## Volume per atom, density and minimum direct gap, calculated for crystals of space group R-3m

For 6 crystals of space group R-3m, volume per atom, density and minimum direct gap were calculated with revPBE+D3(BJ) in SIESTA, and the table gives the results. The mean atomic mass is not a calculated result but follows from the formula.

```
crystal   volume per atom (Å³)  density (g/cm³)  mean atomic mass (u)  minimum direct gap (eV)
Sr2BBrN2                21.444            3.794                  49.0                     3.27
Na3Li2F5                10.815            2.731                  17.8                     7.10
Na3Ag2F5                13.700            4.602                  38.0                     1.99
NaInSe2                 23.600            5.202                  73.9                     1.43
Cs2O                    33.926            4.598                  93.9                     1.67
K2Na3F5                 15.319            2.625                  24.2                     6.28
```

- As a rule, though not in every case, the crystals with a higher mean atomic mass also have a larger volume per atom.
- Na3Ag2F5 and K2Na3F5 go against this tendency. The mean atomic mass of Na3Ag2F5 is 38.0 u and that of K2Na3F5 is 24.2 u, but the volume per atom of Na3Ag2F5, 13.700 Å³, is smaller than that of K2Na3F5, 15.319 Å³.
- The largest volume per atom is that of Cs2O, at 33.926 Å³, and the smallest is that of Na3Li2F5, at 10.815 Å³.
- The 3 crystals that contain fluorine have a mean volume per atom of 13.278 Å³, the others one of 26.323 Å³.